**Calculated entropy at 298 K, melting point, c-axis product of resistivity and mean free path and heat capacity at 300 K for a set of crystals of space group P6/mmm**

Calculations with PBEsol in VASP provided the entropy at 298 K, melting point, c-axis product of resistivity and mean free path and heat capacity at 300 K of the 6 crystals of space group P6/mmm collected in the following table. Melting was simulated with a machine-learned potential, and the result corrected to PBEsol.

| crystal | entropy at 298 K (J/(K·mol of atoms)) | melting point (K) | c-axis product of resistivity and mean free path (×10⁻¹⁶ Ω m²) | isobaric heat capacity at 300 K (J/(K·mol of atoms)) |
|---|---|---|---|---|
| SrZn5 | 40 | 920.76 | 10.97 | 25.32 |
| YZn5 | 37 | 1079.32 | 12.59 | 24.83 |
| LaGa2 | 41 | 1620.42 | 20.91 | 24.81 |
| CaPt5 | 41 | 1904.71 | 8.54 | 24.86 |
| YGa2 | 37 | 1559.23 | 17.23 | 24.45 |
| LaHg2 | 53 | 1190.52 | 7.59 | 26.20 |

- The c-axis product of resistivity and mean free path and the heat capacity at 300 K vary largely in opposite directions: a larger c-axis product of resistivity and mean free path usually coincides with a lower heat capacity at 300 K.
- SrZn5 and CaPt5 do not follow the tendency. The c-axis product of resistivity and mean free path is 10.97 ×10⁻¹⁶ Ω m² for SrZn5 and 8.54 ×10⁻¹⁶ Ω m² for CaPt5, so larger for SrZn5, while the heat capacity at 300 K of SrZn5 (25.32 J/(K·mol of atoms)) is higher than that of CaPt5 (24.86 J/(K·mol of atoms)).
- Of all the entries, LaGa2 shows the largest c-axis product of resistivity and mean free path (20.91 ×10⁻¹⁶ Ω m²), while LaHg2 shows the smallest c-axis product of resistivity and mean free path (7.59 ×10⁻¹⁶ Ω m²).